# Calculated bulk modulus, density and volume per atom of crystals that contain titanium

For 11 crystals that contain titanium, the table gives the bulk modulus, density and volume per atom as calculated with PBEsol in the unnamed code. Unlike the other columns, the mean atomic mass is fixed by the chemical formula.

```
crystal,bulk modulus (GPa),density (g/cm³),volume per atom (Å³),mean atomic mass (u)
TiNb2CN2 (I4/mmm),295.4,7.30,10.4,45.6
ZrTi3N2 (Amm2),208.1,5.62,13.0,43.8
Ti3TaAl2N2 (P3m1),178.8,6.45,13.1,50.8
Ti2CoNi2Si4 (P3m1),174.0,5.21,13.6,42.7
Ti2CoW (P4/mmm),197.9,9.94,14.1,84.6
TiAl2Cu (P3m1),106.1,4.62,14.9,41.3
Ti3Pd (Cu3Au type),144.0,6.57,15.8,62.5
TiO2 (C2/c),27.9,2.70,16.4,26.6
HfTi3Ge2 (I4mm),137.1,7.83,16.5,77.9
Zr2Ti2SiGe (P4mm),121.6,5.94,17.7,63.1
ZrTiGe (Cmcm),131.8,6.56,17.9,70.6
```

Highest value of density: Ti2CoW, 9.94 g/cm³. Lowest value: TiO2, 2.70 g/cm³. A higher mean atomic mass generally goes with a higher density. An exception: Zr2Ti2SiGe, with a higher mean atomic mass than TiNb2CN2 (63.1 u against 45.6 u), has a density of 5.94 g/cm³, which is lower than the 7.30 g/cm³ of TiNb2CN2. Why is Zr2Ti2SiGe less dense than TiNb2CN2 despite its heavier atoms? Its volume per atom is 17.7 Å³, that of TiNb2CN2 is 10.4 Å³. As density is the ratio of mean atomic mass to volume per atom, the larger volume per atom of Zr2Ti2SiGe explains the result.